Overview of lattice parameter b and volume per atom in crystals of space group Immm that contain nitrogen

This page collects the lattice parameter b and volume per atom of 14 crystals of space group Immm that contain nitrogen, as calculated with PBE in GPAW. The column for mean atomic mass is derived from the formula alone and is not a calculated result.

| crystal | b (Å) | mean atomic mass (u) | volume per atom (Å³) |
|---|---|---|---|
| Ti2NbN3 | 4.31 | 38.44 | 9.993 |
| HfTi4N5 | 4.33 | 44.00 | 10.109 |
| ZrTi4N5 | 4.34 | 35.27 | 10.142 |
| Ta2CrN3 | 4.33 | 75.99 | 10.240 |
| Sc2AlN3 | 4.45 | 26.49 | 10.550 |
| ZrMo4N5 | 4.30 | 54.51 | 10.605 |
| TaNb2CN2 | 4.43 | 67.80 | 10.935 |
| ZrNb4N5 | 4.41 | 53.29 | 10.997 |
| ZrNb2CN2 | 4.51 | 52.84 | 11.389 |
| Sc4InN5 | 4.55 | 36.47 | 11.749 |
| ZrHf4N5 | 4.55 | 87.52 | 11.822 |
| Zr2InN3 | 4.61 | 56.55 | 12.478 |
| YSc2N3 | 4.67 | 36.81 | 12.549 |
| YIn2N3 | 4.85 | 60.09 | 13.551 |

- There is a general tendency here: where the volume per atom is larger, the lattice parameter b is usually larger as well.
- Comparing ZrMo4N5 and ZrTi4N5 shows an exception. The volume per atom is larger for ZrMo4N5 (10.605 Å³) than for ZrTi4N5 (10.142 Å³). The lattice parameter b, however, is smaller for ZrMo4N5 (4.30 Å) than for ZrTi4N5 (4.34 Å).
- Likewise, ZrNb4N5 and Sc2AlN3 do not follow the trend. The volume per atom of ZrNb4N5 is larger, at 10.997 Å³ against 10.550 Å³ for Sc2AlN3, yet the lattice parameter b of ZrNb4N5, 4.41 Å, is smaller than that of Sc2AlN3, 4.45 Å.
- Of all the entries, YIn2N3 comes out with the largest volume per atom (13.551 Å³) and Ti2NbN3 with the smallest volume per atom (9.993 Å³).